Listed here are the mean nearest-neighbour distance, elastic constant C33 and density of 12 crystals of space group P3m1 that contain arsenic, as obtained from PBE calculations run in Quantum ESPRESSO.

\begin{tabular}{lrrr}
\hline
crystal & mean nearest-neighbour distance (Å) & C33 (GPa) & density (g/cm³) \\
\hline
GaIn2As3 & 2.5820 & 102.0 & 5.244 \\
AlGa2As2P & 2.4316 & 141.2 & 4.232 \\
AlB2AsP2 & 2.0440 & 287.2 & 3.344 \\
Ga3As2P & 2.4341 & 140.5 & 4.744 \\
AlIn2AsP2 & 2.5194 & 123.0 & 4.277 \\
AlGaInAs3 & 2.5180 & 116.1 & 4.724 \\
B3SbAsP & 2.0498 & 311.4 & 4.915 \\
Al3As2P & 2.4310 & 144.7 & 3.202 \\
AlGa2AsP2 & 2.4021 & 152.1 & 3.853 \\
GaAlAs2 & 2.4825 & 140.4 & 4.329 \\
Al2InAsP2 & 2.4498 & 139.5 & 3.604 \\
Al3SbAsP & 2.4684 & 130.3 & 3.465 \\
\hline
\end{tabular}

Of the crystals in the table, B3SbAsP has the highest elastic constant C33 (311.4 GPa) and GaIn2As3 the lowest (102.0 GPa). As a rule, the elastic constant C33 is lower where the mean nearest-neighbour distance is larger, though the rule is not strict. The tendency does not hold for AlIn2AsP2 and AlGaInAs3. With 2.5194 Å against 2.5180 Å, AlIn2AsP2 has the larger mean nearest-neighbour distance, but with 123.0 GPa against 116.1 GPa, its elastic constant C33 is higher.